**Computed defect formation energy and gap between filled and empty levels in point defects in crystals that contain platinum**

The following table gives the defect formation energy and gap between filled and empty levels of 6 point defects in crystals that contain platinum. Every value in it was calculated with rev-vdW-DF2 in Quantum ESPRESSO 7.5.

| crystal | crystal structure | defect | defect formation energy (eV) | gap between filled and empty levels (eV) |
|---|---|---|---|---|
| PtSnS4 | P3m1 | Sn-on-Pt antisite, cell of 24 atoms | -0.29 | 0.67 |
| PdPtSe2S2 | P-1 | Pt-on-Se antisite (next to 2 Pd and 1 Se), cell of 24 atoms | 1.52 | 0.34 |
| HfPtSe2S2 | Pm | Pt-on-S antisite (next to 1 Hf and 2 Pt), cell of 24 atoms | 1.57 | 0.52 |
| PtSnSe2S2 | P3m1 | Sn-on-S antisite (next to 3 Sn), cell of 24 atoms | 1.66 | 0.00 |
| PtSn2Se5S | P3m1 | S-on-Sn antisite (site 2 of 2), cell of 36 atoms | 1.89 | 0.00 |
| PtSn2Se2S4 | P-3m1 | Pt vacancy, cell of 35 atoms | 3.69 | 0.10 |

On the whole, crystals with a larger gap between filled and empty levels have a lower defect formation energy, though the rule is not strict. Compare the Pt vacancy in PtSn2Se2S4 and the Sn-on-S antisite in PtSnSe2S2. The gap between filled and empty levels is 0.10 eV for the Pt vacancy in PtSn2Se2S4 and 0.00 eV for the Sn-on-S antisite in PtSnSe2S2, the defect formation energy 3.69 eV and 1.66 eV. Here the crystal with the larger gap between filled and empty levels has the higher defect formation energy, contrary to the trend. If we sort the table by defect formation energy, the Sn-on-Pt antisite in PtSnS4 comes at one end with -0.29 eV and the Pt vacancy in PtSn2Se2S4 at the other with 3.69 eV.